Films that contain titanium: computed work function and density of states near the Fermi level

The work function and density of states near the Fermi level given below were computed for 17 films that contain titanium at the LDA level, with CP2K used for all runs. Prior to these calculations, the geometries were relaxed using another method, PBEsol.

| crystal | crystal structure | film | work function (eV) | DOS within 0.2 eV of the Fermi level (states/eV per atom) |
|---|---|---|---|---|
| TiNiS2(010) | Imm2 | 5.6 Å | 4.812 | 1.10 |
| TiCoSi(100) | Pnma | 6.1 Å | 4.781 | 0.91 |
| TiMoN2(10-10) | P-3m1 | 4.9 Å | 4.757 | 0.52 |
| Ti2CuAg(110) | P4mm | 8.9 Å | 4.557 | 0.88 |
| Ti2HgSn(110) | Pmmm | 9.7 Å | 4.501 | 1.03 |
| Ti3Sn(0001) | P6_3/mmc | 7.0 Å | 4.477 | 1.96 |
| TiAl2(100) | Cmmm | 9.8 Å | 4.312 | 0.67 |
| TiGa3(100) | I4/mmm | 3.8 Å | 4.280 | 0.85 |
| TiVSi2(010) | Cmmm | 4.2 Å | 4.207 | 0.85 |
| TiGe2(100) | Fddd | 3.7 Å | 4.107 | 0.72 |
| TiAl(001) | C2/m | 8.6 Å | 3.904 | 0.95 |
| Ti4Al2CN(10-10) | P-3m1 | 7.8 Å | 3.868 | 0.73 |
| Ti4CN(100) | I-4m2 | 4.2 Å | 3.712 | 0.81 |
| TiO(10-11) | P-62m | 9.5 Å | 3.653 | 0.47 |
| Ti2VCN2(010) | Immm | 4.2 Å | 3.470 | 0.49 |
| ZrTiN2(010) | C2/m | 14.0 Å | 3.191 | 0.39 |
| ZrTi2N3(110) | I4/mmm | 4.4 Å | 2.836 | 0.49 |

A higher density of states near the Fermi level mostly goes together with a larger work function in this table. A counterexample is given by TiAl(001) and TiMoN2(10-10). Although TiAl(001) has the higher density of states near the Fermi level (0.95 states/eV per atom against 0.52 states/eV per atom), a smaller work function is obtained for it (3.904 eV against 4.757 eV).